We calculated maximum zone-centre phonon frequency without LO shift, density and lattice parameter b for 10 crystals of space group P2/c with PBE in the unnamed plane-wave code, and the results are collected in the table below.

```
crystal  max. phonon at Γ, no LO shift (cm⁻¹)  density (g/cm³)  b (Å)
ZrHfO4                                  766.8             6.39  5.693
KSbSe2                                  211.2             3.82  6.630
ZrTiO4                                  780.0             4.29  5.532
ZrGeO4                                  805.5             4.97  5.503
YTaO4                                   786.0             7.35  5.536
LuTaO4                                  789.9             9.14  5.772
ZnSnO3                                  650.9             6.59  5.298
TaInO4                                  779.5             7.98  5.876
GdTaO4                                  776.5             8.60  5.584
ZrSiO4                                  890.4             4.41  5.380
```

The density is highest for LuTaO4, at 9.14 g/cm³, and lowest for KSbSe2, at 3.82 g/cm³. We could not find any clear link between density and lattice parameter b in these results. If we split the table, the 4 crystals that contain tantalum come to 8.27 g/cm³ on average for density, and the remaining ones to 5.08 g/cm³.